The table below lists the band gaps of 13 crystals that contain sulfur, calculated with WC in Quantum ESPRESSO. The calculations start from structures that had been relaxed beforehand with PBE. Unlike the other columns, the mean atomic mass comes from the formula alone and not from the calculations.

```
crystal     structure  band gap (eV)  mean atomic mass (u)
LiGaS2          I-42d           2.67                    35
Mg3AlBS6       Pmn2_1           2.44                    28
Mg3B2S6          Pnnm           1.72                    26
Ga2S3              Cc           1.55                    47
Li2CuTeS3I         Cm           1.14                    54
In2S3              Cc           0.90                    65
ZrHfS4          P-4m2           0.71                    66
Pb2SeS           Pmmn           0.34                   131
GeSnS2             Cm           0.26                    64
HgPb2S3         P-3m1           0.16                   119
Hf3SnS8         P-4m2           0.00                    76
Mg2CdSn2S5     I4/mmm           0.00                    56
InCuSO           Pmm2           0.00                    57
```

As a rule, though with some exceptions, the crystals with the larger band gaps have the lower mean atomic masses. ZrHfS4 goes against this trend. Its band gap is larger than that of Mg2CdSn2S5, 0.71 eV against 0.00 eV. Yet its mean atomic mass is higher, 66 u against 56 u. Pb2SeS and InCuSO form a further exception. The band gap of Pb2SeS is larger (0.34 eV versus 0.00 eV), while its mean atomic mass (131 u) is higher than that of InCuSO (57 u). Averaged over the 3 crystals that contain tin, the band gap is 0.09 eV, compared with 1.16 eV for the rest.